### The mean nearest-neighbour distances of crystals of space group P3m1

For 11 crystals of space group P3m1, the mean nearest-neighbour distances were calculated with PET-OMat-S using UPET 0.3.1, and the results are collected in the following table. While the other quantities were calculated, the mean atomic mass is obtained simply from the formula.

| crystal | mean nearest-neighbour distance (Å) | mean atomic mass (u) |
|---|---|---|
| B6As3P2N | 1.922 | 30.5 |
| Co4Cu3 | 2.464 | 60.9 |
| CoCu2Pt3 | 2.607 | 128.5 |
| Ga5SbAs6 | 2.518 | 76.7 |
| NbC | 1.869 | 52.5 |
| PtRh2Ru3 | 2.642 | 117.4 |
| YZnCuP2 | 2.480 | 56.0 |
| Ga2In4Sb5P | 2.709 | 103.2 |
| WMo3N4 | 2.165 | 66.0 |
| AlIn3As3N | 2.430 | 76.3 |
| AlAuS2 | 2.384 | 72.0 |

The values of mean nearest-neighbour distance span the interval between NbC, at 1.869 Å, and Ga2In4Sb5P, at 2.709 Å. The mean nearest-neighbour distance and the mean atomic mass tend to rise together: most crystals with a larger mean nearest-neighbour distance also have a higher mean atomic mass. The comparison of YZnCuP2 with AlAuS2 runs against this pattern. Although YZnCuP2 has a larger mean nearest-neighbour distance (2.480 Å versus 2.384 Å), its mean atomic mass of 56.0 u is lower than that of AlAuS2 (72.0 u). Another case that runs against the tendency involves Ga2In4Sb5P and CoCu2Pt3. The mean nearest-neighbour distance is larger for Ga2In4Sb5P, at 2.709 Å, than for CoCu2Pt3, at 2.607 Å, whereas the mean atomic mass is lower for Ga2In4Sb5P (103.2 u) than for CoCu2Pt3 (128.5 u).